The table below lists the energy above the bulk, work function and density of states near the Fermi level of 14 sheets that contain sulfur, all calculated with rev-vdW-DF2 in Quantum ESPRESSO 7.5.

```
crystal          form  energy above the bulk (J/m²)  work function (eV)  DOS within 0.2 eV of the Fermi level (states/eV per atom)
ReSnS4       2 layers                           0.9                3.57                                                        0.4
ReW2S6   single layer                           0.4                4.27                                                        0.5
ReWS4        2 layers                           0.4                4.53                                                        0.5
CoPS3    single layer                           0.3                4.92                                                        0.3
TaS2         5 layers                           0.4                5.29                                                        0.5
NiSBr    single layer                           0.3                5.59                                                        0.6
TiSeS        2 layers                           0.4                5.68                                                        0.2
VS2          4 layers                           0.5                5.73                                                        0.7
TaSnS4   single layer                           0.3                5.76                                                        0.4
Nb2PdS6  single layer                           0.4                5.78                                                        0.2
CoSBr        4 layers                           0.3                5.86                                                        0.3
VWMoS6   single layer                           0.4                5.99                                                        0.4
NbMoS4   single layer                           0.4                6.23                                                        0.6
NbS2         3 layers                           0.4                6.32                                                        0.9
```

No clear relation between the work function and the energy above the bulk was seen in this table. NbS2 came out with the largest work function (6.32 eV), while ReSnS4 had the smallest work function (3.57 eV). Mean work function: 4.12 eV for the 3 crystals that contain rhenium, 5.74 eV for the others.